Computed distance to the site's neighbours and density of states near the Fermi level for a set of point defects in crystals that contain scandium

For 11 point defects in crystals that contain scandium, we report the distance to the site's neighbours and density of states near the Fermi level as obtained from calculations with PBEsol, run in GPAW.

| crystal | crystal structure | defect | mean distance to neighbours (Å) | DOS within 0.4 eV of the Fermi level (states/eV per atom) |
|---|---|---|---|---|
| ScInCu2 | Heusler | Mn-doped, cell of 32 atoms | 2.765 | 0.44 |
| MgSc2Ga2 | P4/mbm | 12.5% Cd | 2.881 | 0.73 |
| YSc3B8 | P6/mmm | N-doped, cell of 24 atoms | 1.756 | 0.28 |
| ScNbSi | Fmmm | 8.33% Al | 2.722 | 0.67 |
| NaScI2N2 | P4/mbm | 12.5% S | 2.581 | 0.42 |
| ScTiC2 | R-3m | 25% Hf | 2.273 | 0.35 |
| ScZn3 | P6_3/mmc | 25% Hf | 2.836 | 0.44 |
| ScFe2 | cubic Laves | Mg-doped, cell of 24 atoms | 2.862 | 0.87 |
| ScGaSb2 | R-3m | 25% Zn | 2.819 | 0.65 |
| Sc2AgGeN4 | P-6m2 | Mo-doped, cell of 32 atoms | 1.996 | 0.11 |
| MgScGe2 | Amm2 | 14.3% Na | 2.949 | 0.44 |

Across the table, crystals with a larger distance to the site's neighbours tend to have a higher density of states near the Fermi level as well, although the trend is not strict. An example that runs the other way is ScZn3 with 25% Hf, whose distance to the site's neighbours of 2.836 Å is larger than the 2.722 Å of ScNbSi with 8.33% Al, while its density of states near the Fermi level, 0.44 states/eV per atom, is lower than the 0.67 states/eV per atom found for ScNbSi with 8.33% Al. ScZn3 with 25% Hf and Mg-doped ScFe2 have nearly the same distance to the site's neighbours, 2.836 Å and 2.862 Å, but clearly different densities of states near the Fermi level, 0.44 states/eV per atom and 0.87 states/eV per atom.